Volume per atom, band gap and formation energy across crystals that contain calcium

For 9 crystals that contain calcium, we calculated the volume per atom, band gap and formation energy. The calculations used LDA and were carried out in SIESTA.

| crystal | structure | volume per atom (Å³) | band gap (eV) | formation energy (eV/atom) |
|---|---|---|---|---|
| SrCaAsI | Pmm2 | 41.17 | 0.666 | -1.3086 |
| Ca2AsI | P3m1 | 32.06 | 1.885 | -1.6113 |
| Ca4Mg7Zn | Amm2 | 24.96 | 0.000 | -0.1393 |
| CaSiGe | R3m | 22.02 | 0.000 | -0.5208 |
| NaCaP | P-62m | 21.34 | 1.243 | -0.8944 |
| Ca2MgS3 | P-3m1 | 20.06 | 2.197 | -2.2434 |
| CaSnO2 | P4mm | 16.59 | 1.392 | -2.3185 |
| BaCaW2O8 | I-4 | 14.12 | 4.038 | -3.0267 |
| Ca3Ga2Cl2O5 | I4/mmm | 13.44 | 2.836 | -2.8024 |

Crystals with a larger volume per atom tend to have a higher formation energy as well. The tendency does not hold for SrCaAsI and Ca4Mg7Zn. Of the two, SrCaAsI has the larger volume per atom, at 41.17 Å³ compared with 24.96 Å³. But its formation energy of -1.3086 eV/atom is lower than the -0.1393 eV/atom of Ca4Mg7Zn.